Computed mean nearest-neighbour distance and formation energy for a set of crystals that contain sulfur

This memo collects calculated mean nearest-neighbour distance and formation energy for 13 crystals that contain sulfur. The calculations were run with rev-vdW-DF2 in Quantum ESPRESSO. The mean atomic mass column follows from the chemical formula and does not depend on the calculations.

| crystal | structure | mean nearest-neighbour distance (Å) | formation energy (eV/atom) | mean atomic mass (u) |
|---|---|---|---|---|
| RuS2 | P6_3/mmc | 2.38 | −0.276 | 55.06 |
| Nb2ReWS8 | Pmm2 | 2.42 | −1.062 | 67.70 |
| TiMoS4 | P-6m2 | 2.42 | −1.169 | 45.34 |
| CdGeS2 | I4/mcm | 2.45 | −0.182 | 62.29 |
| ZnSnSeS | R3m | 2.50 | −0.518 | 73.78 |
| ZrTiSeS3 | P3m1 | 2.52 | −1.510 | 52.37 |
| MoSnSe2S2 | P3m1 | 2.56 | −0.404 | 72.79 |
| GeSnPb2S4 | Pm | 2.59 | −0.552 | 91.75 |
| Mo4Te5Se2S | Cm | 2.60 | −0.403 | 100.98 |
| SnS | Cmcm | 2.60 | −0.590 | 75.38 |
| HgS | P3_121 | 2.68 | −0.111 | 116.33 |
| GeBi2Sb2S7 | P-3m1 | 2.74 | −0.395 | 79.88 |
| PbS | P6_3mc | 2.89 | −0.598 | 119.63 |

- The mean atomic mass and the mean nearest-neighbour distance mostly move in the same direction. A crystal with a higher mean atomic mass usually also has a larger mean nearest-neighbour distance.
- Compare Nb2ReWS8 and ZrTiSeS3: the mean atomic mass is higher for Nb2ReWS8 (67.70 u as opposed to 52.37 u), yet the mean nearest-neighbour distance of Nb2ReWS8 is smaller, at 2.42 Å against 2.52 Å.
- The largest mean nearest-neighbour distance in the table belongs to PbS (2.89 Å), and the smallest belongs to RuS2 (2.38 Å).